**Calculated surface energy and mean nearest-neighbour distance for films that contain lithium**

The table below lists the surface energy and mean nearest-neighbour distance of 13 films that contain lithium. All values were calculated with SevenNet-0 in SevenNet 0.13.0.

```
crystal,crystal structure,film,surface energy (J/m²),mean nearest-neighbour distance (Å)
Li2ClF(11-20),P3m1,10.7 Å,0.035,1.9787
LiHg3(0001),P6_3/mmc,9.6 Å,0.159,3.0747
LiAlS2(11-20),R3m,11.3 Å,0.305,2.2383
LiCl(110),rock salt,10.7 Å,0.310,2.4331
Li2F(11-20),CdI2 type,7.2 Å,0.315,1.9398
Li5Mg(10-10),P-62m,13.7 Å,0.373,2.9814
BaLiBi(11-20),P-6m2,4.9 Å,0.443,3.0071
Li3ZnSn(11-20),R3m,9.1 Å,0.530,2.7126
LiAg(110),CsCl type,6.7 Å,0.537,2.6990
Li5Al4(11-20),P-3m1,4.5 Å,0.655,2.6954
LiYGa4(11-20),P-6m2,6.5 Å,0.803,2.7215
LiRh2As(110),Heusler,4.1 Å,1.151,2.5839
Li3Al2GaO6(100),C2/m,8.7 Å,1.794,1.8851
```

Sorting the crystals by mean nearest-neighbour distance did not bring them into any recognisable order of surface energy.